Below are the minimum direct gaps of 9 crystals that contain bromine, obtained from r2SCAN+rVV10 calculations in VASP 6.6.1. The crystal structures had been relaxed beforehand with PBE+D3(BJ). Unlike the other columns, the mean atomic mass comes from the formula, not from the calculations.

```
crystal    structure  mean atomic mass (u)  minimum direct gap (eV)
CuBiI2Br2       P2/m                 114.4                      0.5
AuAsPBr          R3m                  95.7                      0.7
TiBrN           Pmmn                  47.3                      0.9
Ti2BrN2Cl       Pmm2                  39.9                      0.9
AuBiAsBr         R3m                 140.2                      1.1
AuSbAsBr         R3m                 118.4                      1.1
Sb2S2IBr      Pmn2_1                  85.7                      2.0
CdSnBr6           R3                  88.8                      2.3
In2BrClO2       Pmm2                  62.8                      2.7
```

Between the mean atomic mass and the minimum direct gap of these crystals there is no clear connection.